Shear modulus, longitudinal speed of sound and maximum zone-centre phonon frequency without LO shift for a set of crystals that contain hafnium

This table gives the shear modulus, longitudinal speed of sound and maximum zone-centre phonon frequency without LO shift for 12 crystals that contain hafnium. The values come from calculations with MACE-MPA-0, done in MACE 0.3.16.

| crystal | structure | shear modulus (GPa) | longitudinal speed of sound (km/s) | max. phonon at Γ, no LO shift (cm⁻¹) |
|---|---|---|---|---|
| SrHfSe3 | cubic perovskite | 27 | 4.1 | 204.10 |
| Zr3HfN4 | Cmmm | 129 | 7.0 | 490.02 |
| HfIrAs | half-Heusler | 57 | 4.5 | 165.37 |
| Hf2TiNbSi8 | Pmm2 | 102 | 6.7 | 439.96 |
| HfZn4SiO8 | I-4 | 28 | 5.0 | 791.74 |
| HfTiNb2N4 | Pmm2 | 166 | 7.6 | 606.93 |
| Hf2TaNbC4 | P4/mmm | 213 | 7.1 | 660.52 |
| Hf2SeN | Pmm2 | 64 | 4.6 | 355.02 |
| HfTi2NbO8 | P2 | 35 | 6.1 | 638.77 |
| Hf2TaIrO8 | Cmm2 | 80 | 5.8 | 732.88 |
| HfTaNb5N7 | Cm | 84 | 6.5 | 586.95 |
| Hf4TiC5 | Immm | 197 | 6.9 | 661.87 |

The shear modulus is highest for Hf2TaNbC4, with 213 GPa. It is lowest for SrHfSe3, with 27 GPa. In most cases, a higher shear modulus goes with a higher longitudinal speed of sound. Compare HfIrAs with HfZn4SiO8. The shear modulus is higher for HfIrAs (57 GPa) than for HfZn4SiO8 (28 GPa). Still, the longitudinal speed of sound of HfIrAs is lower, at 4.5 km/s against 5.0 km/s. The mean shear modulus is 48 GPa for the 3 crystals that contain oxygen. It is 115 GPa for the remaining crystals.